# A table of band gap, formation energy and volume per atom for crystals that contain bromine

The table lists the band gap, formation energy and volume per atom of 9 crystals that contain bromine, calculated with vdW-DF-cx in SIESTA. The mean atomic mass was not calculated with the method above. It follows from the chemical formula.

```
crystal   structure  band gap (eV)  formation energy (eV/atom)  volume per atom (Å³)  mean atomic mass (u)
Mg2PBr          R3m            0.5                      -0.845                 27.92                 39.87
TiBr2Cl2         P2            1.7                      -1.748                 27.05                 55.71
TiBr3Cl          P2            1.7                      -1.675                 28.11                 64.61
TiBr4          P2/c            1.7                      -1.606                 29.03                 73.50
GaCuBr4        C2/m            0.3                      -0.875                 24.78                 75.48
CuAg3Br4      P-43m            0.8                      -0.411                 28.07                 88.35
Sc2I3Br3         R3            1.9                      -2.093                 32.12                 88.79
Ba2Br2O        Ibam            3.5                      -2.858                 30.78                 90.09
GaCuI3Br         Cm            0.0                      -0.726                 29.41                 98.98
```

Crystals with a larger volume per atom mostly have a higher mean atomic mass as well. Compared with GaCuBr4, Mg2PBr has a larger volume per atom (27.92 Å³ against 24.78 Å³) but a lower mean atomic mass (39.87 u against 75.48 u), which runs against the trend. Likewise, TiBr4 has a larger volume per atom than CuAg3Br4 (29.03 Å³ and 28.07 Å³), while its mean atomic mass is lower, with 73.50 u compared with 88.35 u. A similar volume per atom does not mean a similar mean atomic mass here: Mg2PBr and TiBr3Cl have 27.92 Å³ and 28.11 Å³, but 39.87 u and 64.61 u.